# Tabulated band gaps for crystals of three elements

In the table that follows, 14 crystals of three elements are listed together with their band gaps, as calculated with r2SCAN in GPAW. The geometries had been obtained in advance by relaxation with PBE. The mean atomic mass given in the table is not a result of the calculations but follows directly from the formula.

```
crystal     structure  mean atomic mass (u)  band gap (eV)
Si2GeC           P3m1                    35          0.000
Ti2AlGa        P4/mmm                    48          0.000
MnCdTe2        P4/mmm                   106          0.000
NbMn2Al       Heusler                    57          0.000
Si4Ge3C         P-43m                    43          0.000
IrMoSi   half-Heusler                   105          0.000
K2PdAs2          Cmcm                    67          0.914
ZnRh2O4        spinel                    48          1.266
GeSnO4          I-4m2                    43          1.568
SrMg2N2         P-3m1                    33          2.294
YScO3        P6_3/mmc                    36          3.669
ScAl3N4            Cm                    23          4.189
TiSiO4          F-43m                    23          4.494
MgZrO3            R-3                    33          5.085
```

When the 5 crystals that contain oxygen are taken separately, their band gaps average 3.216 eV. The other crystals average 0.822 eV. In general, a larger band gap is accompanied by a lower mean atomic mass, although the relation is not strict. Comparison of ZnRh2O4 with Si2GeC shows a departure from this pattern. The band gap of ZnRh2O4 is larger (1.266 eV compared with 0.000 eV), whereas its mean atomic mass is higher (48 u compared with 35 u). Another deviation is observed for K2PdAs2 and Si4Ge3C. Of the two, the larger band gap belongs to K2PdAs2, at 0.914 eV against 0.000 eV, whereas the mean atomic mass of K2PdAs2 is higher, at 67 u against 43 u.